## Elemental crystals and their calculated density and mean nearest-neighbour distance

For this numerical experiment the density and mean nearest-neighbour distance of 11 elemental crystals were calculated with vdW-DF3-opt1, using Quantum ESPRESSO, and the results are collected in the following table.

```
crystal        density (g/cm³)  mean nearest-neighbour distance (Å)
Si (P6_3/mmc)            2.305                               2.3555
As (R-3m)                5.801                               2.5317
Bi (R-3m)                9.889                               3.0891
Ti (hcp)                 4.751                               2.8411
Sb (fcc)                 7.508                               3.3644
Ru (hcp)                12.471                               2.6387
N (P4_2/mnm)             1.219                               1.1080
P (R-3m)                 3.203                               2.3204
W (fcc)                 18.952                               2.8348
P (P4_2/mnm)             2.961                               2.1007
Ta (hcp)                16.474                               2.8719
```

The mean nearest-neighbour distance and the density broadly rise together: crystals whose mean nearest-neighbour distance is larger usually also have a higher density. Not all crystals follow the trend, as Sb and W show. The mean nearest-neighbour distance is larger for Sb (3.3644 Å versus 2.8348 Å), but the density of Sb, 7.508 g/cm³, is lower than that of W, 18.952 g/cm³. For Ti the mean nearest-neighbour distance is 2.8411 Å and for W it is 2.8348 Å, so the two hardly differ, yet the density amounts to 4.751 g/cm³ in the first case and 18.952 g/cm³ in the second.